Using SIESTA with AM05, the density, lattice parameter c, formation energy and band gap were calculated for 9 crystals of space group P4mm that contain oxygen, and the results are collected below.

\begin{tabular}{lrrrr}
\hline
crystal & density (g/cm³) & c (Å) & formation energy (eV/atom) & band gap (eV) \\
\hline
TiPbSeO2 & 6.9 & 6.049 & -1.837 & 1.038 \\
TiPbSO2 & 6.4 & 5.732 & -1.904 & 0.980 \\
TiSnO3 & 5.4 & 4.533 & -2.335 & 1.042 \\
Ba2ZrTiO6 & 6.1 & 4.183 & -3.352 & 2.311 \\
CoSbO3 & 6.9 & 4.142 & -0.949 & 0.000 \\
CoBiO3 & 9.3 & 4.115 & -1.013 & 0.000 \\
CoAsO3 & 5.8 & 4.096 & -0.722 & 0.000 \\
BaTiO3 & 6.0 & 4.073 & -3.277 & 1.764 \\
CaTiO3 & 3.9 & 3.969 & -3.308 & 2.068 \\
\hline
\end{tabular}

Among the crystals listed, CoAsO3 has the highest formation energy (−0.722 eV/atom) and Ba2ZrTiO6 the lowest (−3.352 eV/atom). In general, the formation energy is lower where the band gap is larger, although the trend is not strict. The tendency does not hold for TiPbSeO2 compared with TiPbSO2. Although the band gap of TiPbSeO2 is larger, 1.038 eV as opposed to 0.980 eV, its formation energy of −1.837 eV/atom is higher than the −1.904 eV/atom of TiPbSO2. Along CoAsO3 −0.722 eV/atom, CoSbO3 −0.949 eV/atom, CoBiO3 −1.013 eV/atom, the formation energy declines consistently as the varying element descends its group.